### Calculated gap between filled and empty levels and maximum shift of a host atom of point defects in crystals that contain sulfur

The following table collects gap between filled and empty levels and maximum shift of a host atom for 9 point defects in crystals that contain sulfur. These are calculated values, obtained with PBEsol using the unnamed code.

| crystal | crystal structure | defect | gap between filled and empty levels (eV) | max. shift of a host atom (Å) |
|---|---|---|---|---|
| Sn3Pb3Se5S | P3m1 | Sn-on-Se antisite (site 2 of 5), cell of 36 atoms | 0.000 | 0.075 |
| Na4SeSO8 | F222 | Na vacancy (site 2 of 2), cell of 27 atoms | 0.000 | 0.201 |
| Zn5Te2Se2S | R3m | Zn vacancy (next to 4 Te), cell of 29 atoms | 0.000 | 0.285 |
| ZnHgSeS | R3m | Zn vacancy (next to 4 S), cell of 47 atoms | 0.000 | 0.295 |
| Zn6TeSeS4 | P3m1 | Te-on-Zn antisite (site 4 of 6), cell of 36 atoms | 0.425 | 0.444 |
| Cd4Se3S | Cm | Se-on-S antisite, cell of 32 atoms | 0.615 | 0.111 |
| AlGaAg2S4 | I-4 | S vacancy, cell of 31 atoms | 1.319 | 1.078 |
| Ga2SeS2 | I4_1md | S vacancy, cell of 39 atoms | 1.871 | 1.096 |
| Cs4Au6S5 | P31m | S vacancy (3-fold site), cell of 29 atoms | 2.031 | 0.496 |

On average, the gap between filled and empty levels is 0.142 eV for the 3 crystals that contain zinc and 0.973 eV for the rest. If we compare the maximum shift of a host atom with the gap between filled and empty levels, we see a general tendency for a larger maximum shift of a host atom to come with a larger gap between filled and empty levels. The Zn vacancy in ZnHgSeS and the Se-on-S antisite in Cd4Se3S are one example that goes against this tendency. The Zn vacancy in ZnHgSeS has the larger maximum shift of a host atom (0.295 Å against 0.111 Å), but its gap between filled and empty levels is smaller: 0.000 eV against 0.615 eV.